# Calculated minimum direct gap and density for crystals of three elements

Here you will find 9 crystals of three elements, each with its minimum direct gap and density as calculated in VASP 6.6.1 at the r2SCAN+D3(BJ) level.

```
crystal,minimum direct gap (eV),density (g/cm³)
PtSnSe4 (P-3m1),1.206,7.3
BiTeI (P6_3mc),1.540,6.6
Bi2TeS2 (I4_1md),1.474,6.2
GeSn3Se8 (P-3m1),0.714,5.8
Ga4Sb3P (P-43m),0.543,5.4
GaCuBr4 (P2/m),0.620,5.1
HfTiS4 (C2/c),0.851,4.8
ZrSeS (P-3m1),1.020,4.7
TeH2O4 (P2_12_12_1),2.353,4.2
```

The minimum direct gap and the density vary largely independently of each other across the table. Of all the crystals listed, TeH2O4 comes out with the largest minimum direct gap (2.353 eV), while Ga4Sb3P has the smallest (0.543 eV). Splitting the table helps here: 3 crystals contain tellurium, with a mean minimum direct gap of 1.789 eV, against 0.826 eV for the others.